Table of ionisation energy, surface energy and mean nearest-neighbour distance for films that contain germanium

This table holds ionisation energy, surface energy and mean nearest-neighbour distance for 17 films that contain germanium. The values come from PBEsol calculations run in GPAW 26.7.0.

| crystal | crystal structure | film | ionisation energy (eV) | surface energy (J/m²) | mean nearest-neighbour distance (Å) |
|---|---|---|---|---|---|
| Ge2SiN4(010) | P2_1/m | 4.5 Å | 6.1 | 2.5 | 1.75 |
| ZnGeN2(100) | Pna2_1 | 13.6 Å | 5.5 | 1.8 | 1.87 |
| Ge2N2O(010) | Cmc2_1 | 8.7 Å | 6.6 | 1.6 | 1.79 |
| Hf2NiPtGe2(11-20) | R3m | 8.4 Å | 4.2 | 2.2 | 2.47 |
| BeGeAs2(11-20) | P3m1 | 9.5 Å | 5.1 | 0.7 | 2.27 |
| GeO2(101) | rutile | 9.7 Å | 7.4 | 1.7 | 1.83 |
| SiGeO4(100) | Pmn2_1 | 5.6 Å | 8.1 | 1.3 | 1.73 |
| Ge5C(11-20) | P3m1 | 7.5 Å | 4.5 | 0.7 | 2.22 |
| ZnGeP2(110) | I-42d | 5.8 Å | 5.4 | 0.9 | 2.30 |
| GeTe(11-20) | R3m | 22.9 Å | 4.6 | 0.4 | 2.77 |
| Cu2GeSe3(010) | Cc | 17.6 Å | 4.9 | 0.4 | 2.37 |
| SiGe5C6(10-10) | P31m | 4.8 Å | 4.8 | 1.2 | 1.69 |
| ZrPtGe(110) | half-Heusler | 10.8 Å | 4.0 | 2.1 | 2.59 |
| Ge7C(11-20) | P3m1 | 9.5 Å | 4.5 | 0.5 | 2.27 |
| Si2GeC(100) | Pmn2_1 | 8.2 Å | 4.9 | 0.8 | 2.00 |
| Na3AlGeSe(010) | Ima2 | 20.6 Å | 2.6 | 0.3 | 2.75 |
| SiGeN2O(010) | Cc | 8.5 Å | 6.6 | 1.9 | 1.69 |

There is a tendency for the ionisation energy to be lower in crystals whose mean nearest-neighbour distance is larger. The tendency does not hold for ZnGeN2(100) and SiGe5C6(10-10). The mean nearest-neighbour distance of ZnGeN2(100) is larger, at 1.87 Å against 1.69 Å, but its ionisation energy is higher: 5.5 eV against 4.8 eV. Likewise, Cu2GeSe3(010) has a larger mean nearest-neighbour distance than Ge5C(11-20) (2.37 Å and 2.22 Å), but the ionisation energy of Cu2GeSe3(010) is higher, at 4.9 eV for Cu2GeSe3(010) against 4.5 eV for Ge5C(11-20). Of the crystals in the table, 4 contain oxygen. Their mean ionisation energy is 7.2 eV, and that of the others is 4.7 eV.